## Crystals of three elements: calculated density, maximum zone-centre phonon frequency without LO shift and formation energy

Below are the calculated density, maximum zone-centre phonon frequency without LO shift and formation energy of 19 crystals of three elements. All values come from PET-OMAD-S calculations in UPET 0.3.1.

```
crystal            density (g/cm³)  max. phonon at Γ, no LO shift (cm⁻¹)  formation energy (eV/atom)
Rb3Ag3Bi2 (P-6m2)             6.09                                 152.9                       0.145
AuSbSe2 (P3m1)                6.86                                 200.3                       0.115
Hf3Zn4W3 (Amm2)              13.86                                 315.7                       0.106
CdAg5Ge2 (Pmm2)               9.57                                 175.1                       0.057
AgSn2Pb2 (Ccc2)               9.48                                 133.2                       0.033
In2AuSn2 (I4/mmm)             9.23                                 116.0                      -0.052
GaAlSb2 (Pmc2_1)              4.90                                 313.0                      -0.115
TiNbAl2 (Heusler)             5.02                                 331.0                      -0.172
GeSn4Te5 (I4)                 6.56                                 115.8                      -0.250
NaCu4Se3 (P4/mmm)             6.03                                 198.9                      -0.294
TiTaAl2 (I4/mmm)              7.36                                 317.4                      -0.335
Al4CuIr (R-3m)                6.19                                 310.5                      -0.400
CaSnBi2 (P4/mmm)              8.41                                 151.8                      -0.453
Hf2SiC (Pmc2_1)              11.88                                 460.4                      -0.482
TiNbSi2 (Cmmm)                5.46                                 387.9                      -0.498
W3Mo2Si10 (C2/m)              8.50                                 427.2                      -0.506
NbWSi4 (P4/mmm)               7.76                                 396.4                      -0.509
Zr3Si3N8 (R3)                 4.80                                 878.4                      -1.240
YScN2 (R3m)                   4.21                                 587.5                      -1.618
```

Crystals with a higher maximum zone-centre phonon frequency without LO shift mostly have a lower formation energy. AuSbSe2 and GeSn4Te5 run against this tendency. The maximum zone-centre phonon frequency without LO shift is 200.3 cm⁻¹ for AuSbSe2 and 115.8 cm⁻¹ for GeSn4Te5, but the formation energy of AuSbSe2, 0.115 eV/atom, is higher than that of GeSn4Te5, -0.250 eV/atom.

The same holds for Hf3Zn4W3 relative to CaSnBi2: the maximum zone-centre phonon frequency without LO shift is higher for Hf3Zn4W3 (315.7 cm⁻¹ vs. 151.8 cm⁻¹), whereas the formation energy is higher (0.106 eV/atom vs. -0.453 eV/atom). The highest formation energy belongs to Rb3Ag3Bi2 (0.145 eV/atom). The lowest belongs to YScN2 (-1.618 eV/atom).